## Table of Young's modulus and mean nearest-neighbour distance for crystals that contain germanium

The values in this table are calculated Young's modulus and mean nearest-neighbour distance for 12 crystals that contain germanium, obtained with PET-OMat-S as implemented in UPET. Whether each of these crystals can be made is not shown by such calculations. Some exist only on paper.

\begin{tabular}{lrrr}
\hline
crystal & structure & Young's modulus (GPa) & mean nearest-neighbour distance (Å) \\
\hline
SiGeSnN4 & P2\_1/m & 184.6 & 1.8161 \\
Co3Ge2S2 & R-3m & 160.1 & 2.2697 \\
GePb6C5 & Cm & 105.5 & 2.3585 \\
Si7Ge & Pm & 144.0 & 2.3688 \\
Fe6SiGeSn & P-6 & 100.6 & 2.4065 \\
Ge5Sn2C & P3m1 & 66.2 & 2.4176 \\
Ni2Pd2Ir4Si5Ge3 & Pm & 179.5 & 2.4194 \\
Pd3Pt3SiGe2 & Pm & 107.3 & 2.4869 \\
Pd2SiGe & Pmn2\_1 & 121.8 & 2.4957 \\
SiGe7Sn2 & Imm2 & 86.3 & 2.5211 \\
Si5Ge2Sn5 & P3m1 & 55.5 & 2.5524 \\
Ge2BiSb3Te8 & Cm & 24.5 & 2.9195 \\
\hline
\end{tabular}

Across the table, the Young's modulus tends to be lower in crystals whose mean nearest-neighbour distance is larger. The tendency does not hold for Ni2Pd2Ir4Si5Ge3 and GePb6C5. Although the mean nearest-neighbour distance of Ni2Pd2Ir4Si5Ge3, 2.4194 Å, is larger than that of GePb6C5, 2.3585 Å, its Young's modulus of 179.5 GPa is higher than the 105.5 GPa of GePb6C5.